**A table of crystals of space group Pm that contain nitrogen with their mean nearest-neighbour distance and band gap**

This table holds calculated mean nearest-neighbour distance and band gap for 15 crystals of space group Pm that contain nitrogen. The method was PBE, run in VASP 6.6.1.

```
crystal      mean nearest-neighbour distance (Å)  band gap (eV)
K2PH4N                                     1.632            2.1
Al2BAsN4                                   1.766            1.3
AlGaInBN4                                  1.786            1.4
ZrSi2Ge3N8                                 1.805            2.1
Si2PbN4                                    1.835            0.8
HfSiGeSn3N8                                1.912            1.0
Hf3Ge3N8                                   1.920            1.2
YAlGa3In3N8                                2.017            0.6
Nb4CN3                                     2.060            0.0
Ta4Nb2CN5                                  2.093            0.0
Al2GaInP2N2                                2.104            0.0
AlGaSbN                                    2.142            0.0
YScAlN3                                    2.153            0.7
Sn3P2N2                                    2.230            0.0
In4As2PN                                   2.416            0.0
```

Crystals with a larger mean nearest-neighbour distance tend to have a smaller band gap. The rule is not strict. Compare YScAlN3 and Nb4CN3. YScAlN3 has the larger mean nearest-neighbour distance, 2.153 Å against 2.060 Å. But its band gap, 0.7 eV, is larger than the 0.0 eV of Nb4CN3.